**Band gap on the k-point mesh and formation energy of crystals of space group Pnma**

This page collects the calculated band gap on the k-point mesh and formation energy of 11 crystals of space group Pnma, obtained with PBE+U in VASP 6.6.1. Gaps under 0.1 eV are given as zero.

```
crystal	gap on the k-point mesh (eV)	formation energy (eV/atom)
EuYPt	0.00	-0.814
BeFe2O4	2.02	-2.098
Gd3Ni2Au	0.00	-0.504
V2TlO4	1.19	-2.068
GdMnO3	0.53	-2.980
TmCrO3	3.16	-3.248
KCoAg2O3	0.51	-0.866
RbCrTl2O3	0.00	-1.308
NaTiFeO4	2.39	-2.556
EuCdNi2Cu3	0.00	-0.102
HfMnO3	3.47	-3.175
```

Crystals that contain oxygen (8 in the table) average 1.66 eV in band gap on the k-point mesh, the rest 0.00 eV. In most cases, a crystal with a higher formation energy has a smaller band gap on the k-point mesh. BeFe2O4 goes against this: its formation energy is higher than that of GdMnO3 (−2.098 eV/atom against −2.980 eV/atom), yet its band gap on the k-point mesh is larger (2.02 eV against 0.53 eV). Calculations of this kind do not show whether all of these crystals can be made, and some exist only on paper.